### Crystals of space group R-3m compared by formation energy, mean nearest-neighbour distance and Fermi velocity

For 16 crystals of space group R-3m, the formation energy, mean nearest-neighbour distance and Fermi velocity below were computed with PBEsol using VASP.

```
crystal,formation energy (eV/atom),mean nearest-neighbour distance (Å),mean Fermi velocity (×10⁵ m/s)
LiZn,-0.09,2.70,9.7
LiMg,-0.03,3.08,8.7
NiSnTe2,-0.15,2.75,7.3
Ag2SeS,-0.01,2.62,7.2
Bi2SbCl,-0.12,3.08,7.0
ZrAlN2,-1.47,2.12,6.8
RuW,0.16,2.74,5.7
TaCrN2,-0.83,2.09,5.4
La2BiSb,-1.16,3.24,5.1
AlRu,-0.34,2.56,4.3
CoGe,-0.09,2.43,3.5
NbBiO2,-1.61,2.34,3.4
CuRh,0.08,2.59,3.4
PdRh,0.04,2.66,3.3
Ca2P,-0.86,2.81,2.9
CeHf,0.20,3.17,2.7
```

Here Fermi velocity and mean nearest-neighbour distance vary without a clear connection.